I ran PBE calculations in CP2K on 17 crystals that contain oxygen, and the table below collects their band gap and effective electron mass. The crystal structures were relaxed beforehand with LDA. Unlike the other columns, the mean atomic mass follows from the formula alone.

```
crystal,structure,band gap (eV),electron mass (mₑ),mean atomic mass (u)
Mn2MoSnO7,Cm,0.478,1.645,40
TaNbCu2O6,R32,0.524,0.565,50
Sr2ScNbO6,Amm2,1.522,0.944,41
ZnAlGaO4,R3m,2.058,0.284,32
ZrWO5,Cc,2.242,1.198,51
LaSbO4,Cmc2_1,2.299,0.530,54
HfTi3O8,C222,2.316,0.658,38
AlInO3,P6_3/mmc,2.527,0.285,38
LaAlO3,P3m1,2.584,0.379,43
Li2TeO3,Cc,2.683,0.960,32
Sr2HfTiO6,P4mm,2.703,0.653,50
LaScAlBiO6,R3,2.853,0.465,52
LaScAlInO6,R3,3.016,0.447,42
Cs2RbTaO8,I-42m,3.631,1.280,55
Li2TaNbO6,C2,3.796,1.450,38
BaSrHf2O6,Fm-3m,3.857,0.458,68
ZrHf2Si2SnO12,C2,4.023,0.923,45
```

For effective electron mass, the range runs from 0.284 mₑ for ZnAlGaO4 up to 1.645 mₑ for Mn2MoSnO7. Across this table, knowing the band gap says little about the effective electron mass. Mean effective electron mass: 0.372 mₑ for the 5 crystals that contain aluminium, 0.939 mₑ for all others.